Here are 17 films with (11-20) faces together with their electron affinity and band gap. These values are calculated, not measured: the method is r2SCAN, and the program is VASP 6.6.1. Before these calculations, the crystal structures had been relaxed with PBEsol.

```json
[
  {"crystal": "GaBSb2(11-20)", "crystal structure": "R3m", "film": "8.0 Å", "electron affinity (eV)": 4.4, "band gap (eV)": 0.44},
  {"crystal": "AlBAs2(11-20)", "crystal structure": "R3m", "film": "5.5 Å", "electron affinity (eV)": 3.8, "band gap (eV)": 0.60},
  {"crystal": "Al4SbAs2P(11-20)", "crystal structure": "R3m", "film": "10.2 Å", "electron affinity (eV)": 4.5, "band gap (eV)": 0.67},
  {"crystal": "SiC3(11-20)", "crystal structure": "R3m", "film": "4.2 Å", "electron affinity (eV)": 4.1, "band gap (eV)": 0.70},
  {"crystal": "MnTe(11-20)", "crystal structure": "wurtzite", "film": "6.6 Å", "electron affinity (eV)": 4.2, "band gap (eV)": 0.70},
  {"crystal": "PbHCl(11-20)", "crystal structure": "P6_3/mmc", "film": "5.9 Å", "electron affinity (eV)": 3.3, "band gap (eV)": 0.99},
  {"crystal": "Al2AsP(11-20)", "crystal structure": "R3m", "film": "9.9 Å", "electron affinity (eV)": 4.6, "band gap (eV)": 1.15},
  {"crystal": "MnCdTe2(11-20)", "crystal structure": "P3m1", "film": "9.0 Å", "electron affinity (eV)": 4.0, "band gap (eV)": 1.20},
  {"crystal": "Ga2CS(11-20)", "crystal structure": "R3m", "film": "10.5 Å", "electron affinity (eV)": 3.9, "band gap (eV)": 1.31},
  {"crystal": "SiGe2(11-20)", "crystal structure": "P3m1", "film": "7.9 Å, H-capped", "electron affinity (eV)": 3.2, "band gap (eV)": 1.48},
  {"crystal": "Al3AsP2(11-20)", "crystal structure": "P3m1", "film": "7.8 Å", "electron affinity (eV)": 4.3, "band gap (eV)": 1.57},
  {"crystal": "GeSn(11-20)", "crystal structure": "R-3m", "film": "4.3 Å, H-capped", "electron affinity (eV)": 3.3, "band gap (eV)": 1.76},
  {"crystal": "HfTeO(11-20)", "crystal structure": "P3m1", "film": "7.1 Å", "electron affinity (eV)": 4.1, "band gap (eV)": 1.80},
  {"crystal": "Zn3Cd2SeS4(11-20)", "crystal structure": "R3m", "film": "5.9 Å", "electron affinity (eV)": 3.7, "band gap (eV)": 2.42},
  {"crystal": "NaBiS2(11-20)", "crystal structure": "R-3m", "film": "4.0 Å", "electron affinity (eV)": 2.4, "band gap (eV)": 2.66},
  {"crystal": "MgTe(11-20)", "crystal structure": "wurtzite", "film": "16.0 Å", "electron affinity (eV)": 2.9, "band gap (eV)": 3.28},
  {"crystal": "BN(11-20)", "crystal structure": "wurtzite", "film": "10.2 Å", "electron affinity (eV)": 2.3, "band gap (eV)": 4.60}
]
```

Of all the crystals listed, Al2AsP(11-20) has the largest electron affinity, 4.6 eV, while BN(11-20) has the smallest, 2.3 eV. As a rule, a larger electron affinity tends to come with a smaller band gap in this table, though not in every case. Compare Al3AsP2(11-20) and AlBAs2(11-20). Al3AsP2(11-20) has the larger electron affinity, 4.3 eV against 3.8 eV. But its band gap, 1.57 eV, is larger than the 0.60 eV of AlBAs2(11-20). Splitting the table helps here. The 3 crystals that contain phosphorus average 4.5 eV in electron affinity, while the rest average 3.5 eV.